We calculated the density, mean nearest-neighbour distance and formation energy of 11 crystals that contain carbon with LDA in CP2K 2026.2, and the table collects the results.

```
crystal      structure  density (g/cm³)  mean nearest-neighbour distance (Å)  formation energy (eV/atom)
Zr4SeC2S         P-6m2            6.844                               2.3955                     -1.4760
Si2GeSnPbC3         Pm            6.703                               2.0077                      0.6161
ZnTe2C             R3m            6.571                               2.2082                      0.7817
Si4Sn5C7          P3m1            5.758                               2.0096                      0.9306
Ti5CN4            C2/m            5.556                               2.0803                     -2.0231
GeSiC2            P3m1            4.818                               1.8936                      0.0751
Si5GeC4           P3m1            3.594                               1.9178                      0.0066
SiC3             P-4m2            3.435                               1.6729                      0.4087
Si2C              Imma            3.171                               1.8019                      0.4324
Si3C               R3m            2.840                               1.9990                      0.2869
SiC               Cmmm            2.368                               1.6121                      0.3599
```

Sorting the crystals by mean nearest-neighbour distance gives no clear pattern in their formation energy. Among these crystals, Ti5CN4 has the lowest formation energy, -2.0231 eV/atom, while that of Si4Sn5C7 is highest, 0.9306 eV/atom. Of the crystals listed, 8 contain silicon. Their mean formation energy is 0.3895 eV/atom, compared with -0.9058 eV/atom for the others.